**Calculated minimum direct gap and effective hole mass for crystals that contain zirconium**

The minimum direct gap and effective hole mass of 7 crystals that contain zirconium, calculated at the HSE06 level with VASP 6.6.1, are listed in the table. Mean atomic masses were obtained from the formulae rather than from the calculations.

```
crystal     structure  mean atomic mass (u)  minimum direct gap (eV)  hole mass (mₑ)
Zr2HfSiC4        P3m1                    55                      1.7             1.1
MgZrInIr        F-43m                   106                      1.9             0.5
MgZrAlIr        F-43m                    84                      2.0             0.6
BaZrN2         P4/nmm                    64                      2.1             0.5
Ba3Zr2TiO9      P-3m1                    52                      4.3             1.2
Zr3TiO8         I-42m                    37                      5.3             1.6
CaZrAl2O6         R32                    28                      5.4             1.0
```

The minimum direct gaps range from 1.7 eV for Zr2HfSiC4 to 5.4 eV for CaZrAl2O6. Crystals with a larger minimum direct gap tend to show a lower mean atomic mass. One counterexample is found in MgZrAlIr, whose minimum direct gap is larger than that of Zr2HfSiC4 (2.0 eV against 1.7 eV) while its mean atomic mass is higher (84 u against 55 u). A mean minimum direct gap of 5.0 eV is found for the 3 crystals that contain oxygen, and of 1.9 eV for the others.